Films that contain titanium: mean nearest-neighbour distance, surface energy and density of states near the Fermi level

This table collects calculated mean nearest-neighbour distance, surface energy and density of states near the Fermi level for 8 films that contain titanium. The calculations were carried out in VASP with PBEsol.

```
crystal          crystal structure    film  mean nearest-neighbour distance (Å)  surface energy (J/m²)  DOS within 0.2 eV of the Fermi level (states/eV per atom)
ZrTiNbN3(110)                 I4mm   8.8 Å                               2.1050                    1.4                                                       0.43
TiWN2(10-10)                 P-3m1   4.9 Å                               2.0377                    2.2                                                       0.50
Hf2TiC3(10-10)               P-3m1   8.3 Å                               2.1225                    4.2                                                       0.54
TiAl2Ni3(11-20)              P-3m1   4.1 Å                               2.4051                    1.9                                                       0.71
TiRuMo2N2(100)                Imm2   4.2 Å                               2.0493                    2.0                                                       0.87
TiRu2(001)                I4_1/amd  17.6 Å                               2.6155                    2.7                                                       1.24
TiAg3(111)              Cu3Au type   7.1 Å                               2.8458                    1.1                                                       1.29
TiW(010)                      Cmmm   9.0 Å                               2.6585                    2.7                                                       1.42
```

Looking at the mean nearest-neighbour distance, the two ends of the range are TiAg3(111) at 2.8458 Å and TiWN2(10-10) at 2.0377 Å. Crystals whose density of states near the Fermi level is higher mostly turn out to have a larger mean nearest-neighbour distance as well. TiRuMo2N2(100) and Hf2TiC3(10-10) are a case where the tendency fails, since TiRuMo2N2(100) has the higher density of states near the Fermi level (0.87 states/eV per atom compared with 0.54 states/eV per atom) but a mean nearest-neighbour distance that is smaller (2.0493 Å compared with 2.1225 Å).